The mean nearest-neighbour distance and band gap of 8 crystals of space group P3 were calculated with PBE. The program was VASP. The results are in the table.

```
crystal    mean nearest-neighbour distance (Å)  band gap (eV)
Zr2HfW3N6                                2.105          0.000
Hf3W2MoN6                                2.096          0.000
Ti2Ta3WN6                                2.050          0.000
Si5SnPbC5                                2.002          1.082
TaSi5SnC5                                1.996          0.000
ZrSi3O8                                  1.653          5.094
HfSi3O8                                  1.651          5.010
TiSi3O8                                  1.640          4.220
```

The series TiSi3O8 4.220 eV, ZrSi3O8 5.094 eV, HfSi3O8 5.010 eV changes one element down a group. The band gap changes direction along the way. The mean nearest-neighbour distance and the band gap mostly move in opposite ways. A crystal with a larger mean nearest-neighbour distance usually has a smaller band gap. ZrSi3O8 has a larger mean nearest-neighbour distance than TiSi3O8 (1.653 Å against 1.640 Å). Yet its band gap is larger: 5.094 eV against 4.220 eV. Band gaps calculated with PBE are usually smaller than measured ones.